Calculated volume per atom and density for crystals of space group Fmmm

The following volume per atom and density of 7 crystals of space group Fmmm were calculated with the unnamed plane-wave code at the r2SCAN level. Mean atomic masses are taken from the formulas, not from the calculations.

| crystal | mean atomic mass (u) | volume per atom (Å³) | density (g/cm³) |
|---|---|---|---|
| Re | 186.21 | 15.8 | 19.6 |
| W | 183.84 | 16.7 | 18.2 |
| Bi | 208.98 | 31.3 | 11.1 |
| Te | 127.60 | 33.7 | 6.3 |
| Se | 78.97 | 28.3 | 4.6 |
| Y | 88.91 | 33.8 | 4.4 |
| B | 10.81 | 6.8 | 2.7 |

Knowing the density of a crystal here says little about its volume per atom. To obtain the density in g/cm³, divide the mean atomic mass (u) by the volume per atom (Å³) and multiply by 1.6605. The volume per atom of Y, 33.8 Å³, is the largest volume per atom listed, while that of B, 6.8 Å³, is the smallest volume per atom.